**Log entry, point defects in crystals that contain oxygen: density of states near the Fermi level and change in volume per atom**

We ran PBEsol calculations in Quantum ESPRESSO on 11 point defects in crystals that contain oxygen and collected their density of states near the Fermi level and change in volume per atom in the table below.

| crystal | crystal structure | defect | DOS within 0.4 eV of the Fermi level (states/eV per atom) | change in volume (%) |
|---|---|---|---|---|
| CuO | zinc blende | 12.5% N | 0.976 | −0.94 |
| RuBiO3 | R3c | Pb-doped, cell of 30 atoms | 0.629 | 0.82 |
| VO2 | P4_2/mnm | Sb-doped, cell of 24 atoms | 0.474 | 3.52 |
| ReWO6 | P4/mmm | 16.7% Cl | 0.399 | 21.31 |
| CrO2 | P4_2/mnm | Sc-doped, cell of 24 atoms | 0.364 | 2.85 |
| Zn2CdCuO4 | P3m1 | 25% F | 0.237 | 3.85 |
| RuWO5 | Amm2 | 5% F | 0.225 | 0.83 |
| BaYFeCuO5 | P4mm | 20% N | 0.304 | −2.19 |
| Ba2LaTaCu2O8 | P4/mmm | In-doped, cell of 28 atoms | 0.099 | 2.88 |
| MgCu2O3 | Pmmn | 16.7% N | 0.356 | −0.73 |
| Ti2CO | R-3m | P-doped, cell of 28 atoms | 0.429 | 4.23 |

Of all the entries, CuO with 12.5% N has the highest density of states near the Fermi level, at 0.976 states/eV per atom, and In-doped Ba2LaTaCu2O8 has the lowest, at 0.099 states/eV per atom. Plotting the density of states near the Fermi level against the change in volume per atom for this set gives no clear pattern. For Pb-doped RuBiO3 the change in volume per atom is 0.82 % and the density of states near the Fermi level is 0.629 states/eV per atom. For RuWO5 with 5% F the change in volume per atom is almost the same, 0.83 %, but the density of states near the Fermi level is 0.225 states/eV per atom.